This table lists density and density of states near the Fermi level for 9 crystals that contain oxygen, all calculated with PBEsol in VASP 6.6.1.

```
crystal,structure,density (g/cm³),DOS within 0.2 eV of the Fermi level (states/eV per atom)
SrZrTi2O6,P4/mmm,5.4,0.482
Pr3InO,Pm-3m,8.2,5.093
CdCu3O4,Pm,6.4,0.700
TcO2,fluorite,7.8,1.254
SrCaFeBiO6,F-43m,6.2,0.285
SrCaScTcO6,F-43m,4.9,0.490
Mo6O,P-31m,9.9,0.881
GaAg3O3,R32,7.3,0.589
BaCaRu2O6,Pm,6.5,0.547
```

The highest density in the table belongs to Mo6O, at 9.9 g/cm³, and the lowest to SrCaScTcO6, at 4.9 g/cm³. There's a general trend here: the higher the density of states near the Fermi level, the higher the density, more or less. One exception is SrCaScTcO6 against SrCaFeBiO6: SrCaScTcO6 has the higher density of states near the Fermi level (0.490 states/eV per atom versus 0.285 states/eV per atom), but its density is lower, 4.9 g/cm³ versus 6.2 g/cm³. Take the 3 crystals that contain strontium: mean density 5.5 g/cm³. The others: mean density 7.7 g/cm³.